**Computed values of distance to the site's neighbours, change in volume per atom and maximum gap near the Fermi level for point defects in crystals that contain hydrogen**

I used GPAW with PBE to calculate the distance to the site's neighbours, change in volume per atom and maximum gap near the Fermi level of 17 point defects in crystals that contain hydrogen. The table collects the results.

```
crystal    crystal structure                                                                defect  mean distance to neighbours (Å)  change in volume (%)  max. gap near the Fermi level (eV)
CaGaGeH                 P3m1                                            Si-doped, cell of 36 atoms                           1.6218                  -0.3                                 0.4
ZnSiH6                  Imma                                             O-doped, cell of 32 atoms                           1.6308                  -0.1                                 1.6
BaAlSiH                 P3m1  Zn-doped, +0.5% biaxial strain in the (0001) plane, cell of 36 atoms                           1.7584                  -0.3                                 0.7
InHF2                 P4/mmm                                            Sn-doped, cell of 32 atoms                           1.7903                   1.7                                 0.9
LiAlH4                  Cmm2                     12.5% O, +0.75% biaxial strain in the (110) plane                           1.8090                  -5.7                                 2.4
AlH3                    R-3c  Sn-doped, −1.6% biaxial strain in the (0001) plane, cell of 64 atoms                           1.8865                   2.8                                 1.5
AlGaH6                  Imma                                            Sn-doped, cell of 32 atoms                           1.8954                   7.5                                 0.5
BaSrLi2H6             P4/mmm                                                               16.7% O                           1.9073                   1.6                                 2.1
Na2LiAlH6              Fm-3m                                            Zn-doped, cell of 40 atoms                           1.9097                   2.6                                 1.7
LiH                rock salt                                            Na-doped, cell of 54 atoms                           2.1570                   2.9                                 3.1
NaLi3H4                Pm-3m                                            Hg-doped, cell of 64 atoms                           2.2137                   1.8                                 2.3
SrCaH4                Pmn2_1                                                               6.25% O                           2.3868                  -1.4                                 2.9
BaNaPdH3            P6_3/mmc                                            Sr-doped, cell of 36 atoms                           2.5791                   1.8                                 1.0
NaH                   I4/mmm     Ba-doped, +1% biaxial strain in the (001) plane, cell of 32 atoms                           2.6247                   4.1                                 2.7
CsHF2                 I4/mcm                                            Ba-doped, cell of 32 atoms                           2.7467                   2.1                                 6.2
RbKH2                   R-3m                                            Ba-doped, cell of 28 atoms                           2.7643                   1.2                                 2.7
RbNaHI                  P4mm                                                              12.5% Te                           3.2079                  -0.2                                 3.1
```

No crystal here has a distance to the site's neighbours above that of RbNaHI with 12.5% Te (3.2079 Å) or below that of Si-doped CaGaGeH (1.6218 Å). I find that a larger distance to the site's neighbours usually goes with a larger maximum gap near the Fermi level here. The tendency does not hold for Sr-doped BaNaPdH3 and LiAlH4 with 12.5% O. The distance to the site's neighbours of Sr-doped BaNaPdH3 is larger (2.5791 Å against 1.8090 Å), but its maximum gap near the Fermi level (1.0 eV) is smaller than that of LiAlH4 with 12.5% O (2.4 eV). Averaged over the 5 crystals that contain sodium, the distance to the site's neighbours is 2.5070 Å. For the rest it is 2.0295 Å. A similar distance to the site's neighbours does not mean a similar maximum gap near the Fermi level here: Ba-doped CsHF2 (2.7467 Å) and Ba-doped RbKH2 (2.7643 Å) have a maximum gap near the Fermi level of 6.2 eV and 2.7 eV.